# Crystals that contain tin and their density, formation energy and volume per atom

We calculated the density, formation energy and volume per atom of 11 crystals that contain tin at the r2SCAN level with the unnamed code. The values are listed in the table below. Unlike the other columns, the mean atomic mass is obtained from the formula alone and not from the calculations.

| crystal | density (g/cm³) | formation energy (eV/atom) | mean atomic mass (u) | volume per atom (Å³) |
|---|---|---|---|---|
| InSnBi (I4mm) | 8.57 | 0.162 | 147.50 | 28.6 |
| HfSn3S8 (R-3m) | 4.63 | −0.796 | 65.92 | 23.7 |
| PdPtSnBi (P3m1) | 12.16 | −0.408 | 157.30 | 21.5 |
| Pd2SnBi (P-6m2) | 10.52 | −0.382 | 135.13 | 21.3 |
| Cu2HgSnS4 (I-4) | 5.59 | −0.402 | 71.83 | 21.3 |
| Cu3AuSn4 (C2/m) | 9.10 | −0.030 | 107.81 | 19.7 |
| Ag7AuSn (Imm2) | 11.00 | −0.009 | 118.97 | 18.0 |
| CoCuSn2 (P-3m1) | 8.50 | 0.074 | 89.97 | 17.6 |
| Ge3Sn3N8 (P-6) | 5.69 | 0.071 | 49.01 | 14.3 |
| Cr6GeSn (P-6m2) | 8.00 | 0.403 | 62.91 | 13.1 |
| HfGe2SnO8 (I-4) | 7.63 | −2.277 | 47.54 | 10.3 |

- Across the table, the volume per atom is largest for InSnBi (28.6 Å³) and smallest for HfGe2SnO8 (10.3 Å³).
- Crystals with a larger volume per atom generally also have a higher mean atomic mass, although the trend is not without exceptions.
- A comparison of HfSn3S8 and Ag7AuSn runs against this tendency. HfSn3S8 has the larger volume per atom of the two (23.7 Å³ against 18.0 Å³), while its mean atomic mass (65.92 u) is lower than that of Ag7AuSn (118.97 u).